We calculated the mean nearest-neighbour distance, density and band gap of 10 crystals that contain nitrogen with RPBE, running the calculations in GPAW. The table gathers the results.

| crystal | structure | mean nearest-neighbour distance (Å) | density (g/cm³) | band gap (eV) |
|---|---|---|---|---|
| InN | rock salt | 2.3665 | 8.071 | 0.000 |
| ScInN2 | P3m1 | 2.1435 | 5.011 | 1.359 |
| InN | zinc blende | 2.1999 | 6.525 | 0.000 |
| ZrHfN2 | P4/mmm | 2.2948 | 10.215 | 0.000 |
| MgSiN2 | P3m1 | 1.8086 | 2.927 | 1.344 |
| AlIn3N4 | P-43m | 2.0416 | 5.991 | 0.369 |
| TiN | rock salt | 2.1389 | 5.250 | 0.000 |
| Y2GaN3 | P3m1 | 2.1473 | 4.807 | 0.858 |
| InP2N3 | Cm | 1.7800 | 3.975 | 0.416 |
| AlGa2Sb2N | I-4m2 | 2.4222 | 4.984 | 0.000 |

ScInN2 and AlGa2Sb2N have nearly the same density, 5.011 g/cm³ and 4.984 g/cm³, but clearly different band gap: 1.359 eV against 0.000 eV. A crystal with a higher density will, more often than not, have a smaller band gap. The trend breaks for ScInN2 and InP2N3: ScInN2 has a higher density (5.011 g/cm³, against 3.975 g/cm³ for InP2N3), but the band gap of ScInN2 is larger, at 1.359 eV against 0.416 eV. We can also point to AlIn3N4 and AlGa2Sb2N as an exception. The values of density are 5.991 g/cm³ and 4.984 g/cm³, so AlIn3N4 has the higher density. Its band gap, though, is larger than that of AlGa2Sb2N, with 0.369 eV against 0.000 eV.